For this exercise we computed the density of states near the Fermi level and maximum zone-centre phonon frequency without LO shift of 15 crystals of four elements with PBEsol, using VASP 6.6.1, and collected the results in the following table. The mean atomic mass in the table is not a result of the calculations, since it follows directly from the chemical formula.

\begin{tabular}{lrrrr}
\hline
crystal & structure & DOS within 0.2 eV of the Fermi level (states/eV per atom) & max. phonon at Γ, no LO shift (cm⁻¹) & mean atomic mass (u) \\
\hline
InCuAuBi & P3m1 & 0.320 & 197.9 & 146.1 \\
SnPbSeS & P3m1 & 0.083 & 196.5 & 109.2 \\
AlNiAgPt & F-43m & 0.506 & 248.3 & 97.2 \\
TiAlCuW & F-43m & 0.886 & 297.2 & 80.6 \\
HfMoCN & P4/mmm & 0.594 & 586.6 & 75.1 \\
CaAlCuSb2 & P3m1 & 0.110 & 313.6 & 74.8 \\
Hf2TiC2N & P3m1 & 0.210 & 673.0 & 73.8 \\
NaAgHgO2 & I4mm & 0.119 & 560.6 & 72.7 \\
BaSrTa2O6 & Fm-3m & 0.220 & 766.4 & 68.3 \\
TaVCO & P-6m2 & 0.666 & 691.8 & 65.0 \\
GaBSbP3 & P3m1 & 0.307 & 653.6 & 49.2 \\
TiNbAlC & P-6m2 & 0.349 & 659.2 & 44.9 \\
BaSiBH & P3m1 & 0.096 & 1973.7 & 44.3 \\
NbVCO & P3m1 & 0.480 & 704.2 & 43.0 \\
MgCuNF & P3m1 & 1.171 & 697.0 & 30.2 \\
\hline
\end{tabular}

The maximum zone-centre phonon frequency without LO shift is highest for BaSiBH, at 1973.7 cm⁻¹, and lowest for SnPbSeS, at 196.5 cm⁻¹. Crystals with a higher maximum zone-centre phonon frequency without LO shift tend to have a lower mean atomic mass. Contrary to this tendency, BaSrTa2O6 has a higher maximum zone-centre phonon frequency without LO shift than TiNbAlC (766.4 cm⁻¹ against 659.2 cm⁻¹), while its mean atomic mass is higher (68.3 u against 44.9 u).

These results do not establish that every crystal listed can be made, and some of them exist only on paper.